Calculations with PBE, run in VASP 6.6.1, provide the elastic constant C13 and Poisson's ratio of the 16 crystals that contain oxygen in the table below.

| crystal | structure | C13 (GPa) | Poisson's ratio |
|---|---|---|---|
| LiYSeO | P3m1 | 19.45 | 0.38 |
| LaYO3 | P3m1 | 78.98 | 0.38 |
| Zn2CdO3 | P3m1 | 80.95 | 0.38 |
| LuInCu2O4 | P-3m1 | 91.08 | 0.36 |
| MgOsO3 | R-3c | 159.76 | 0.36 |
| Sr2PtSO6 | I4/m | 79.88 | 0.35 |
| Mg3ZnO4 | P3m1 | 74.82 | 0.33 |
| ScIn3O6 | R3 | 103.49 | 0.32 |
| HfNiO3 | R-3 | 98.89 | 0.32 |
| YAlO3 | R32 | 111.87 | 0.31 |
| Be3CdO4 | I-42m | 135.80 | 0.30 |
| LiAsO2 | R-3m | 43.37 | 0.30 |
| ScAlO3 | R32 | 117.01 | 0.28 |
| Sr2ScNbO6 | P4/mmm | 72.30 | 0.26 |
| Al3GaO6 | R3 | 109.18 | 0.26 |
| BaSn2PbO6 | P4/mmm | 81.96 | 0.25 |

We find no clear pattern between the Poisson's ratio and the elastic constant C13 in these crystals. The 3 crystals that contain aluminium have a mean Poisson's ratio of 0.28, the others a mean of 0.33.